**Computed maximum atomic spin moment and formation energy of selected crystals that contain vanadium**

The table lists the maximum atomic spin moment and formation energy of 15 crystals that contain vanadium, calculated with PBE in Quantum ESPRESSO 7.5.

```
crystal     structure  max. spin moment of an atom (μB)  formation energy (eV/atom)
VCoN2            R-3m                             0.880                       -0.26
TiNbV2O8         Pmmm                             1.063                       -2.56
VP2O7            P2_1                             0.799                       -2.20
SrV2           P4_332                             0.411                        1.08
VO2              Imma                             0.779                       -2.39
Ca3VSbO7         I4mm                             1.176                       -2.34
TiNbV2O8         C2/m                             1.098                       -2.58
Hf2TiVO8        P-42m                             0.751                       -3.06
LaTaVO6          P312                             0.816                       -2.89
VMnO4          P2_1/c                             2.727                       -2.03
VCrO4            Imma                             2.325                       -2.14
V2CoNi3Sn2      Pn-3m                             0.882                       -0.07
Hf3V2N5          Immm                             1.274                       -1.40
Na2VF6          P-31m                             0.799                       -2.92
V4SeS7            R3m                             0.955                       -0.81
```

Within the present data, the maximum atomic spin moment gives no clear indication of the formation energy. Among the entries, the highest formation energy belongs to SrV2, at 1.08 eV/atom, and the lowest to Hf2TiVO8, at -3.06 eV/atom. For the 9 crystals that contain oxygen, the formation energy averages -2.47 eV/atom. The other crystals average -0.73 eV/atom.